**Table of density and net spin moment per atom, crystals that contain nickel**

Calculations with PBE in the unnamed code gave the density and net spin moment per atom shown here. The set covers 9 crystals that contain nickel. The mean atomic mass is not a calculated result. It follows from the formula.

```json
[
  {"crystal": "Co2Ni3Cu2 (R3m)", "mean atomic mass (u)": 60.1, "density (g/cm³)": 8.938, "net moment per atom (μB)": 0.7},
  {"crystal": "MnCo2Ni2CuPt2 (P4/mmm)", "mean atomic mass (u)": 93.0, "density (g/cm³)": 12.198, "net moment per atom (μB)": 1.0},
  {"crystal": "NiCuF4 (Cmmm)", "mean atomic mass (u)": 33.0, "density (g/cm³)": 4.703, "net moment per atom (μB)": 0.2},
  {"crystal": "MnCo2Ni (Pmm2)", "mean atomic mass (u)": 57.9, "density (g/cm³)": 8.670, "net moment per atom (μB)": 1.4},
  {"crystal": "In4CoNi5AgPd (Pmm2)", "mean atomic mass (u)": 85.5, "density (g/cm³)": 8.371, "net moment per atom (μB)": 0.1},
  {"crystal": "FeCo2Ni4 (R-3m)", "mean atomic mass (u)": 58.4, "density (g/cm³)": 8.801, "net moment per atom (μB)": 1.2},
  {"crystal": "La4NiPdO8 (C2/m)", "mean atomic mass (u)": 60.6, "density (g/cm³)": 6.689, "net moment per atom (μB)": 0.1},
  {"crystal": "MnFeCo2Ni2Pt2 (P4mm)", "mean atomic mass (u)": 92.0, "density (g/cm³)": 12.128, "net moment per atom (μB)": 1.4},
  {"crystal": "Ni5Pt (C2/m)", "mean atomic mass (u)": 81.4, "density (g/cm³)": 11.456, "net moment per atom (μB)": 0.6}
]
```

Of all entries, MnCo2Ni2CuPt2 shows the highest density, 12.198 g/cm³. At the other end is NiCuF4, with 4.703 g/cm³. A higher mean atomic mass usually goes with a higher density in this table.

Compare In4CoNi5AgPd and Co2Ni3Cu2. In4CoNi5AgPd has the higher mean atomic mass, 85.5 u against 60.1 u. Its density, 8.371 g/cm³, is still lower than the 8.938 g/cm³ of Co2Ni3Cu2. Density equals mean atomic mass divided by volume per atom. In4CoNi5AgPd has heavier atoms than Co2Ni3Cu2. But they take more room, 16.961 Å³ per atom against 11.175 Å³. So In4CoNi5AgPd is less dense. The same break in the trend appears for La4NiPdO8 and MnCo2Ni. The mean atomic mass of La4NiPdO8 (60.6 u) is higher than that of MnCo2Ni (57.9 u). Even so, the density of La4NiPdO8 (6.689 g/cm³) is lower than that of MnCo2Ni (8.670 g/cm³). La4NiPdO8 has a higher mean atomic mass than MnCo2Ni. Its volume per atom is larger, 15.050 Å³ against 11.085 Å³. Since density is mass over volume per atom, La4NiPdO8 ends up less dense.